# Crystals of space group R3m that contain nitrogen and their maximum zone-centre phonon frequency without LO shift, density and band gap

The maximum zone-centre phonon frequency without LO shift, density and band gap were calculated for 9 crystals of space group R3m that contain nitrogen. The method is LDA. The program is CP2K. The calculations do not give the mean atomic mass. The formula does.

```
crystal    max. phonon at Γ, no LO shift (cm⁻¹)  density (g/cm³)  band gap (eV)  mean atomic mass (u)
BN                                         1395            2.366          4.018                  12.4
AlBN2                                      1037            3.435          3.123                  16.5
GaBN2                                      1088            5.339          2.844                  27.1
MgSiN2                                     1063            3.126          1.661                  20.1
ScInN2                                      605            5.372          1.387                  46.9
BAsN2                                      1029            3.986          1.247                  28.4
AlBAsN                                      883            4.368          0.241                  31.7
AlIn3Sb3N                                   596            5.896          0.000                  93.8
GaBAsN                                      930            5.663          0.000                  42.4
```

The maximum zone-centre phonon frequency without LO shift ranges from 596 cm⁻¹ for AlIn3Sb3N to 1395 cm⁻¹ for BN. Crystals with a higher maximum zone-centre phonon frequency without LO shift mostly have a lower mean atomic mass. The tendency does not hold for GaBN2 and AlBN2. The maximum zone-centre phonon frequency without LO shift of GaBN2 is higher (1088 cm⁻¹, against 1037 cm⁻¹ for AlBN2). Its mean atomic mass is higher (27.1 u, against 16.5 u). Compare ScInN2 (maximum zone-centre phonon frequency without LO shift 605 cm⁻¹) with AlIn3Sb3N (maximum zone-centre phonon frequency without LO shift 596 cm⁻¹). The maximum zone-centre phonon frequency without LO shift is nearly the same. The mean atomic mass is not: 46.9 u against 93.8 u.